Computed density and mean nearest-neighbour distance, crystals of space group R-3m that contain nitrogen

For 13 crystals of space group R-3m that contain nitrogen, the table gives the density and mean nearest-neighbour distance as calculated with PET-OMat-S+D3(BJ) in UPET 0.3.1. The mean atomic mass needs no calculation, since the formula fixes it.

```json
[
  {"crystal": "NaNbN2", "density (g/cm³)": 5.04, "mean atomic mass (u)": 35.98, "mean nearest-neighbour distance (Å)": 2.208},
  {"crystal": "GaInN2", "density (g/cm³)": 7.93, "mean atomic mass (u)": 53.14, "mean nearest-neighbour distance (Å)": 2.199},
  {"crystal": "Sc2AlInN4", "density (g/cm³)": 5.51, "mean atomic mass (u)": 35.97, "mean nearest-neighbour distance (Å)": 2.191},
  {"crystal": "Sc3Ga2N5", "density (g/cm³)": 5.42, "mean atomic mass (u)": 34.43, "mean nearest-neighbour distance (Å)": 2.185},
  {"crystal": "Sc3InN4", "density (g/cm³)": 5.47, "mean atomic mass (u)": 38.21, "mean nearest-neighbour distance (Å)": 2.250},
  {"crystal": "Y2ScAlN4", "density (g/cm³)": 5.28, "mean atomic mass (u)": 38.22, "mean nearest-neighbour distance (Å)": 2.257},
  {"crystal": "Sc3GaN4", "density (g/cm³)": 5.01, "mean atomic mass (u)": 32.58, "mean nearest-neighbour distance (Å)": 2.202},
  {"crystal": "Sc3Al2N5", "density (g/cm³)": 4.29, "mean atomic mass (u)": 25.89, "mean nearest-neighbour distance (Å)": 2.135},
  {"crystal": "YInN2", "density (g/cm³)": 7.10, "mean atomic mass (u)": 57.94, "mean nearest-neighbour distance (Å)": 2.378},
  {"crystal": "In3NO3", "density (g/cm³)": 6.89, "mean atomic mass (u)": 58.07, "mean nearest-neighbour distance (Å)": 2.138},
  {"crystal": "MgZrN2", "density (g/cm³)": 5.28, "mean atomic mass (u)": 35.89, "mean nearest-neighbour distance (Å)": 2.229},
  {"crystal": "Y3AlN4", "density (g/cm³)": 5.66, "mean atomic mass (u)": 43.72, "mean nearest-neighbour distance (Å)": 2.320},
  {"crystal": "Ga3NO3", "density (g/cm³)": 6.12, "mean atomic mass (u)": 38.74, "mean nearest-neighbour distance (Å)": 1.932}
]
```

For density, the values run between 4.29 g/cm³ for Sc3Al2N5 and 7.93 g/cm³ for GaInN2. The table shows a tendency for density and mean atomic mass to rise together. One departure is seen for Sc2AlInN4, whose density of 5.51 g/cm³ is higher than the 5.28 g/cm³ of Y2ScAlN4, while its mean atomic mass of 35.97 u is lower than the 38.22 u of Y2ScAlN4. With a volume per atom of 12.020 Å³ against 10.845 Å³, Y2ScAlN4 spreads its mass over more space than Sc2AlInN4 does. That is why it is less dense even with the heavier atoms. For the 5 crystals that contain indium, the mean density is 6.58 g/cm³. For all others it is 5.26 g/cm³.